Crystals of four elements and their formation energy, band gap on the k-point mesh and volume per atom

The numbers below are calculated, not measured. They give formation energy, band gap on the k-point mesh and volume per atom for 8 crystals of four elements, from PBE+U runs in VASP. Gaps under 0.1 eV are given as zero.

```
crystal                formation energy (eV/atom)  gap on the k-point mesh (eV)  volume per atom (Å³)
KZr2NiF11 (P-1)                             -3.64                           5.8                  15.1
Cs3MgFe2F9 (P6_3/mmc)                       -3.00                           4.2                  16.6
K3NaCo2F8 (P-3m1)                           -2.69                           3.4                  17.5
LiYCrO4 (P2_1/c)                            -2.81                           2.0                  13.0
Ta2VCo2O8 (C2/c)                            -2.56                           1.3                  11.7
AlNiCuF6 (P321)                             -2.69                           0.4                  11.5
Nb2Mn2Fe2O9 (P-3c1)                         -2.27                           0.1                  11.9
TiVCoO4 (Imma)                              -2.52                           0.0                  11.2
```

Band gap on the k-point mesh and formation energy tend to go opposite ways. Where the band gap on the k-point mesh is larger, the formation energy is usually lower. The trend breaks for K3NaCo2F8 and LiYCrO4. Their band gaps on the k-point mesh are 3.4 eV and 2.0 eV, their formation energies -2.69 eV/atom and -2.81 eV/atom. So K3NaCo2F8 has the larger band gap on the k-point mesh but a higher formation energy.